## Table of density of states near the Fermi level, distance to the site's neighbours and substitution energy for point defects in crystals that contain titanium

This table holds 12 point defects in crystals that contain titanium. Its columns give the density of states near the Fermi level, distance to the site's neighbours and substitution energy. All values came from PBEsol calculations in VASP.

| crystal | crystal structure | defect | DOS within 0.4 eV of the Fermi level (states/eV per atom) | mean distance to neighbours (Å) | substitution energy (eV) |
|---|---|---|---|---|---|
| TiMoN2 | P-6 | In-doped, cell of 36 atoms | 0.216 | 2.22 | 3.602 |
| Na2Ti2Sb2O | I4/mmm | Li-doped, cell of 35 atoms | 0.487 | 2.78 | −0.209 |
| HfTi3Be4Si4 | P2/m | Y-doped, cell of 24 atoms | 0.282 | 2.76 | 0.465 |
| HfTi2N3 | I4/mmm | B-doped, cell of 30 atoms | 0.383 | 2.20 | 3.355 |
| TiSi | Cmmm | Bi-doped, cell of 32 atoms | 0.641 | 2.89 | 2.161 |
| Ti2NbN3 | I4/mmm | Bi-doped, cell of 30 atoms | 0.440 | 2.29 | 7.483 |
| TiAl | WC type | Zr-doped, cell of 36 atoms | 1.078 | 2.89 | 0.080 |
| Ti2MnCo | Heusler | W-doped, cell of 32 atoms | 0.626 | 2.53 | 1.000 |
| ZrHfTiN3 | P3m1 | W-doped, cell of 24 atoms | 0.355 | 2.23 | 3.599 |
| Sr2TiTaO6 | I4/m | Nb-doped, cell of 40 atoms | 0.209 | 2.01 | 0.278 |
| ZrTi2N3 | I4/mmm | Mo-doped, cell of 30 atoms | 0.408 | 2.17 | 2.711 |
| Ti2VPt | Heusler | Ag-doped, cell of 32 atoms | 1.022 | 2.72 | 2.869 |

The mean distance to the site's neighbours was 2.22 Å for the 5 crystals that contain nitrogen. It was 2.65 Å for all other crystals. A larger distance to the site's neighbours generally went with a higher density of states near the Fermi level. This was a tendency, not a strict rule. Y-doped HfTi3Be4Si4 went against this. Its distance to the site's neighbours was larger than that of Bi-doped Ti2NbN3 (2.76 Å against 2.29 Å). Yet its density of states near the Fermi level was lower: 0.282 states/eV per atom against 0.440 states/eV per atom. In-doped TiMoN2 was another exception. Its distance to the site's neighbours was larger than that of Mo-doped ZrTi2N3 (2.22 Å against 2.17 Å). Yet its density of states near the Fermi level was lower than that of Mo-doped ZrTi2N3 (0.216 states/eV per atom against 0.408 states/eV per atom).

All defects were neutral. Atoms were exchanged with the pure elements to get the energies.